This table holds band gap and ionisation energy for 14 films that contain selenium. The values come from PW91 calculations in GPAW. Geometries were relaxed with PBEsol in a preceding step.

| crystal | crystal structure | film | band gap (eV) | ionisation energy (eV) |
|---|---|---|---|---|
| Zn2TeSe(11-20) | P3m1 | 4.1 Å | 3.00 | 5.74 |
| Zn2SeS(11-20) | R3m | 3.9 Å | 2.64 | 5.96 |
| Te3Se2O10(001) | – | 9 Å, Se at the surface | 2.38 | 6.17 |
| Zn6Te5Se(100) | C2 | 6.4 Å | 1.71 | 5.32 |
| Be3Te2Se(110) | – | 12 Å, Se at the surface | 1.67 | 5.25 |
| Hf3Se2O4(101) | – | 9 Å, Se at the surface | 1.39 | 5.86 |
| ZnHgSeS(11-20) | R3m | 6.1 Å | 1.36 | 5.69 |
| Bi2SeO2(101) | I4/mmm | 11.1 Å | 1.34 | 4.39 |
| ZnHgSe2(11-20) | P3m1 | 8.3 Å | 1.29 | 5.67 |
| ZnCdHgSe3(11-20) | P3m1 | 10.5 Å | 1.02 | 5.56 |
| PbSe(001) | rock salt | 12.2 Å | 0.87 | 4.41 |
| Pb2SeS(110) | P4/mmm | 9.0 Å | 0.61 | 4.33 |
| Sc2GeTe3Se(100) | Imm2 | 11.4 Å | 0.53 | 4.77 |
| SnPb2TeSe2(010) | Immm | 13.1 Å | 0.44 | 3.91 |

Ionisation energy and band gap mostly rise together here. Compare ZnHgSeS(11-20) and Zn6Te5Se(100): the ionisation energy is 5.69 eV against 5.32 eV, the band gap 1.36 eV against 1.71 eV, so ZnHgSeS(11-20) combines a higher ionisation energy with a band gap that is smaller. The ionisation energy is highest for Te3Se2O10(001) (6.17 eV) and lowest for SnPb2TeSe2(010) (3.91 eV). The ionisation energy averages 4.22 eV over the 3 crystals that contain lead and 5.49 eV over all others.